### Density of states near the Fermi level and mean nearest-neighbour distance of films with (001) faces

For 10 films with (001) faces, the table gives the density of states near the Fermi level and mean nearest-neighbour distance, as calculated with PBEsol in the unnamed plane-wave code.

```
crystal,crystal structure,film,DOS within 0.2 eV of the Fermi level (states/eV per atom),mean nearest-neighbour distance (Å)
Th3Hf2N5(001),–,"13 Å, Hf at the surface",0.43,2.288
AlAu2(001),I4/mmm,8.8 Å,0.31,2.715
Mn4Fe9Pd2(001),–,"13 Å, Pd at the surface",1.16,2.414
Al3In2(001),–,"10 Å, In at the surface",0.43,2.817
Fe2Ag3(001),–,"10 Å, Fe at the surface",1.13,2.719
Fe2As(001),P4/nmm,17.3 Å,0.89,2.374
In2Ag3(001),–,"10 Å, In at the surface",0.41,2.867
Sn4S5(001),I4/m,11.1 Å,0.46,2.633
AlFe4Si2(001),–,"10 Å, Si at the surface",0.58,2.412
Zr2Cu(001),I4/mmm,22.1 Å,1.10,2.805
```

Of all entries, Mn4Fe9Pd2(001) has the highest density of states near the Fermi level and AlAu2(001) the lowest: 1.16 states/eV per atom and 0.31 states/eV per atom. Sorting by density of states near the Fermi level gives no clear order in the mean nearest-neighbour distance. The 4 crystals that contain iron have a mean density of states near the Fermi level of 0.94 states/eV per atom, the others one of 0.52 states/eV per atom.